GPAW 26.7.0 calculations with PBEsol+D3(BJ) supplied the effective electron mass and band gap of the 7 crystals that contain fluorine tabulated below. The geometries used here come from an earlier relaxation with PBE. Being fixed by the formula, the mean atomic mass is listed for reference and was not calculated.

```
crystal	structure	electron mass (mₑ)	mean atomic mass (u)	band gap (eV)
CsPbCl2F	Cmmm	0.31	86.00	2.233
Cs2Pb2Cl5F	Amm2	0.31	87.65	2.341
KTlF4	I4/mcm	0.70	53.25	2.396
Cs2HF	R-3m	0.53	71.46	3.036
KInF4	I4/mcm	0.56	38.32	3.320
KGaF4	I4/mcm	0.70	30.80	4.654
BaSrF4	Fd-3m	0.50	50.16	6.276
```

Replacing one element by the next in its group gives no steady trend in effective electron mass: KGaF4 0.70 mₑ, KInF4 0.56 mₑ, KTlF4 0.70 mₑ. A higher mean atomic mass goes, on the whole, with a smaller effective electron mass. Compared with KInF4, KTlF4 has a higher mean atomic mass, 53.25 u against 38.32 u. Even so, its effective electron mass of 0.70 mₑ is larger than that of KInF4, 0.56 mₑ. The 3 crystals that contain potassium have a mean effective electron mass of 0.65 mₑ. The others average 0.41 mₑ.